Calculated values of the defect formation energy and outward shift of the neighbours are presented for 11 point defects in crystals that contain silicon. The calculations were carried out with GPAW at the r2SCAN level.

| crystal | crystal structure | defect | defect formation energy (eV) | mean outward shift of neighbours (Å) |
|---|---|---|---|---|
| Si3GeO8 | Cmmm | O vacancy (site 1 of 3), cell of 23 atoms | 5.6 | -0.1 |
| Si7Ge | P-43m | Ge vacancy, cell of 31 atoms | 4.1 | -0.1 |
| Si | Cmcm | Si vacancy (site 1 of 3), cell of 35 atoms | 3.8 | -0.1 |
| Si5Ge7 | R3 | Si vacancy (site 5 of 5), cell of 23 atoms | 3.0 | -0.2 |
| SiGeSn | P3m1 | Sn vacancy (next to 4 Ge), cell of 23 atoms | 2.7 | -0.3 |
| Si10Ge12SnPb | P1 | Si vacancy (site 5 of 10), cell of 23 atoms | 2.6 | -0.3 |
| RhSi | P2_13 | Si vacancy, cell of 31 atoms | 1.8 | 0.0 |
| Si5C3 | P-43m | Si-on-C antisite, cell of 32 atoms | 1.3 | 0.3 |
| FePdSi4 | R-3m | Fe vacancy, cell of 23 atoms | 1.2 | -0.1 |
| SiO2 | P2_13 | O vacancy (site 1 of 2), cell of 23 atoms | 1.1 | -0.3 |
| Li2Ga2SiGe | P-4m2 | Ge-on-Ga antisite, cell of 24 atoms | 1.1 | 0.0 |

The data provide no clear evidence of a correlation between the defect formation energy and the outward shift of the neighbours.